# Minimum direct gap and mean nearest-neighbour distance for a set of crystals of space group R-3c

I calculated the minimum direct gap and mean nearest-neighbour distance of 11 crystals of space group R-3c with r2SCAN in GPAW, and the results are in the table below.

```
crystal	minimum direct gap (eV)	mean nearest-neighbour distance (Å)
InBr3	1.547	2.7091
Rh2S3	0.803	2.3540
InF3	5.114	2.0778
LiTaO3	3.835	1.9832
ZnGeO3	1.934	1.7996
MgGeO3	3.246	1.7946
CaSiO3	4.507	1.7375
AlH3	3.186	1.7082
MgSiO3	4.733	1.6894
CaCO3	5.865	1.5023
MgCO3	6.350	1.4491
```

The smallest mean nearest-neighbour distance belongs to MgCO3, at 1.4491 Å. The largest belongs to InBr3, at 2.7091 Å. There is a general tendency for the mean nearest-neighbour distance to fall as the minimum direct gap rises, though not in every case. InF3 and AlH3 go against this. The minimum direct gap of InF3 is larger (5.114 eV against 3.186 eV), but its mean nearest-neighbour distance is larger than that of AlH3 (2.0778 Å against 1.7082 Å).